**Band gap, density and lattice parameter a of selected crystals of space group R3**

The table lists the band gap, density and lattice parameter a of 9 crystals of space group R3, calculated with optPBE-vdW in VASP. Unlike the other columns, the mean atomic mass comes directly from the formula.

```
crystal    band gap (eV)  density (g/cm³)  a (Å)  mean atomic mass (u)
SnPb3O6              1.5             8.09   5.73                 83.63
Hf3SeS5              1.1             6.03   6.36                 86.08
Sn3TeSe5             0.2             5.61   6.85                 97.62
Mg2GeSnO6            3.0             5.14   5.18                 33.59
Nb3SeS5              0.0             4.64   5.91                 57.55
Sn3SeS5              1.1             4.42   6.50                 66.16
Zr3SeS5              0.9             3.92   6.43                 56.99
Ti3SeS5              0.0             3.45   5.98                 42.54
SiBPN4               4.2             2.50   4.61                 17.99
```

- At 6.85 Å, the lattice parameter a of Sn3TeSe5 is the largest in the table. That of SiBPN4, 4.61 Å, is the smallest.
- Where the lattice parameter a is larger, the mean atomic mass is mostly higher too.
- Zr3SeS5 and SnPb3O6 go against this: Zr3SeS5 has the larger lattice parameter a (6.43 Å against 5.73 Å), yet its mean atomic mass is lower (56.99 u against 83.63 u).
- The series Ti3SeS5 5.98 Å, Zr3SeS5 6.43 Å, Hf3SeS5 6.36 Å varies one element down a group, yet the lattice parameter a shows no steady trend.
- Averaged over the 6 crystals that contain selenium, the lattice parameter a is 6.34 Å, against 5.17 Å for the rest.